We take 10 point defects in crystals that contain silicon and compare their outward shift of the neighbours, defect formation energy, maximum shift of a host atom and gap between filled and empty levels, calculated with PBEsol using GPAW 26.7.0.

| crystal | crystal structure | defect | mean outward shift of neighbours (Å) | defect formation energy (eV) | max. shift of a host atom (Å) | gap between filled and empty levels (eV) |
|---|---|---|---|---|---|---|
| Si2GeSn | P-4m2 | Ge-on-Si antisite, cell of 32 atoms | 0.037 | -0.1 | 0.038 | 0.1 |
| Si5Ge | Imm2 | Si-on-Ge antisite, cell of 30 atoms | -0.039 | 0.0 | 0.040 | 0.6 |
| Si5GeC6 | P3m1 | Ge-on-Si antisite (site 4 of 5), cell of 48 atoms | 0.063 | 1.3 | 0.072 | 1.6 |
| SiGeSn2C4 | P-4m2 | Sn-on-Si antisite, cell of 32 atoms | 0.194 | 1.8 | 0.198 | 1.3 |
| Si3Ge | Pm | Si vacancy (site 3 of 9), cell of 23 atoms | -0.127 | 2.7 | 0.305 | 0.0 |
| SiGe7 | R3m | Ge vacancy (site 2 of 3), +1.6% biaxial strain in the (111) plane, cell of 31 atoms | -0.189 | 3.0 | 0.406 | 0.0 |
| SiGe3 | P2_1/m | Ge vacancy (site 3 of 3), cell of 31 atoms | -0.432 | 2.2 | 0.450 | 0.0 |
| SiC | Cm | Si vacancy (site 6 of 6), cell of 23 atoms | 0.357 | 4.3 | 0.819 | 0.9 |
| Si7Sn2C | Cm | Sn vacancy (site 2 of 2), cell of 29 atoms | -0.624 | 1.1 | 1.308 | 0.0 |
| Si3Ge4Sn | P-43m | Ge vacancy, cell of 31 atoms | -0.439 | 2.0 | 1.517 | 0.0 |

For the 4 crystals that contain carbon, the mean gap between filled and empty levels comes to 1.0 eV. The others average 0.1 eV. A larger outward shift of the neighbours usually comes with a larger gap between filled and empty levels here, with some exceptions. Compare the Si vacancy in SiC and the Ge-on-Si antisite in Si5GeC6. The outward shift of the neighbours of the Si vacancy in SiC is larger (0.357 Å against 0.063 Å), but its gap between filled and empty levels is smaller (0.9 eV against 1.6 eV). These are neutral defects. The energies assume that atoms are exchanged with the pure elements.